We calculate the change in volume per atom and distance to the site's neighbours of 13 point defects in crystals that contain lithium with PBEsol in VASP, and the following table reports the results.

```
crystal,crystal structure,defect,change in volume (%),mean distance to neighbours (Å)
NaLiMn2O4,Pmm2,25% Ni,-3.68,1.859
NaLiTa2O6,R3,"W-doped, cell of 40 atoms",-0.04,1.939
LiGaO2,Pna2_1,"Mn-doped, cell of 32 atoms",3.17,2.041
LiNbO3,R3c,25% Ru,0.11,2.094
LiNb3O8,Cmcm,"Pb-doped, cell of 48 atoms",-0.95,2.306
LiTaO3,R3c,"Pd-doped, cell of 40 atoms",1.83,2.319
CsRbLiInCl6,F-43m,"Cd-doped, cell of 40 atoms",0.29,2.611
LiSbS2,C2/c,"12.5% Sn, +0.5% biaxial strain in the (100) plane",-0.39,2.737
NaLiPd6,C2/m,"16.7% Pt, +2% biaxial strain in the (001) plane",0.35,2.745
Li2Fe2AsP,P4mm,6.25% Mg,0.41,2.750
Li3Ag,P6_3/mmc,16.7% Pd,-2.16,2.758
Li2Mg2BiAs,P-4m2,12.5% Sn,-0.34,2.796
LiBr,rock salt,"Te-doped, cell of 32 atoms",1.96,2.827
```

Across the table, the distance to the site's neighbours and the change in volume per atom vary without a recognizable pattern. The change in volume per atom spans a range from -3.68 % for NaLiMn2O4 with 25% Ni to 3.17 % for Mn-doped LiGaO2. The distance to the site's neighbours hardly separates Pb-doped LiNb3O8 from Pd-doped LiTaO3 (2.306 Å against 2.319 Å), but the change in volume per atom does: -0.95 % for Pb-doped LiNb3O8, 1.83 % for Pd-doped LiTaO3.